For 12 crystals that contain titanium, the Young's modulus and transverse speed of sound were computed with PBE, using CP2K 2026.2. The results are given in the table.

```
crystal,Young's modulus (GPa),transverse speed of sound (km/s)
ZrHfTiSiO8 (I-4m2),190,3.562
MgTiO3 (cubic perovskite),231,5.050
TiNiSi (half-Heusler),234,4.253
TiGeO4 (F-43m),59,3.092
Sr2TiSnO6 (Fm-3m),228,4.087
TiNbPC (P4/mmm),308,4.668
Ba2TiTaO6 (Fm-3m),249,3.712
Ba2TiPbO6 (Fm-3m),198,3.387
TiRuTe (half-Heusler),137,2.555
TiNbRu2 (Heusler),181,2.680
BaSrHfTiO6 (F-43m),254,3.914
BaTiS3 (R3m),61,2.390
```

The transverse speed of sound ranges from 2.390 km/s for BaTiS3 to 5.050 km/s for MgTiO3. The transverse speed of sound and the Young's modulus tend to go together in this table: a higher transverse speed of sound usually comes with a higher Young's modulus. MgTiO3 and BaSrHfTiO6 go against this trend. MgTiO3 has the higher transverse speed of sound of the two (5.050 km/s against 3.914 km/s), yet its Young's modulus (231 GPa) is lower than that of BaSrHfTiO6 (254 GPa).